Computed maximum atomic spin moment and band gap on the k-point mesh of crystals of space group C2 that contain oxygen

The table below lists maximum atomic spin moment and band gap on the k-point mesh for 8 crystals of space group C2 that contain oxygen. These are calculated values, obtained with r2SCAN using VASP. The atomic positions and cell shapes were taken from a prior PBE+U relaxation. Gaps under 0.1 eV are given as zero. The average atomic mass is just a consequence of the composition, so it is not an output of the calculations.

```
crystal      max. spin moment of an atom (μB)  mean atomic mass (u)  gap on the k-point mesh (eV)
Ba2CoSO6                                  2.6                  46.2                           1.3
Cd3Ni9O16                                 1.6                  40.1                           0.0
Ba2SrV6O15                                1.0                  37.8                           0.4
Ca4Ni9O17                                 1.9                  32.0                           0.0
Ca4MnFe8O17                               4.3                  31.1                           0.0
V4FeCuO12                                 4.1                  28.6                           0.0
SrCo2B2O7                                 2.9                  28.3                           0.9
Li4MnTeO6                                 4.5                  25.5                           1.3
```

The maximum atomic spin moment is largest for Li4MnTeO6, with 4.5 μB, and smallest for Ba2SrV6O15, with 1.0 μB. If you compare mean atomic masses and maximum atomic spin moments, the crystals with the higher mean atomic masses mostly have the smaller maximum atomic spin moments. An example that does not fit is Ba2CoSO6 against Ba2SrV6O15: 46.2 u against 37.8 u in mean atomic mass, but 2.6 μB against 1.0 μB in maximum atomic spin moment, so the maximum atomic spin moment of Ba2CoSO6 is larger.